### Maximum zone-centre phonon frequency without LO shift and band gap of crystals of space group C2/c

Below are 11 crystals of space group C2/c. For each one, the table shows the maximum zone-centre phonon frequency without LO shift and band gap that come out of our PBEsol calculations in VASP.

| crystal | max. phonon at Γ, no LO shift (cm⁻¹) | band gap (eV) |
|---|---|---|
| MgC2 | 1885 | 2.828 |
| CaC2 | 1878 | 1.714 |
| SrC2 | 1872 | 2.004 |
| MgSe2O5 | 851 | 3.258 |
| HfTi2N3 | 660 | 0.000 |
| Li2PbO3 | 609 | 1.169 |
| NaSbO2 | 580 | 1.231 |
| Ag2GeO2 | 553 | 1.154 |
| AlInSe2 | 405 | 0.000 |
| NiAs2 | 323 | 0.239 |
| Sc2Te3 | 226 | 0.000 |

MgC2 has the highest maximum zone-centre phonon frequency without LO shift in the table, 1885 cm⁻¹, and Sc2Te3 has the lowest, 226 cm⁻¹. When the maximum zone-centre phonon frequency without LO shift goes up, the band gap mostly goes up with it. Take HfTi2N3 and Ag2GeO2. The maximum zone-centre phonon frequency without LO shift of HfTi2N3 is higher, 660 cm⁻¹ against 553 cm⁻¹, but its band gap, 0.000 eV, is smaller than that of Ag2GeO2, 1.154 eV.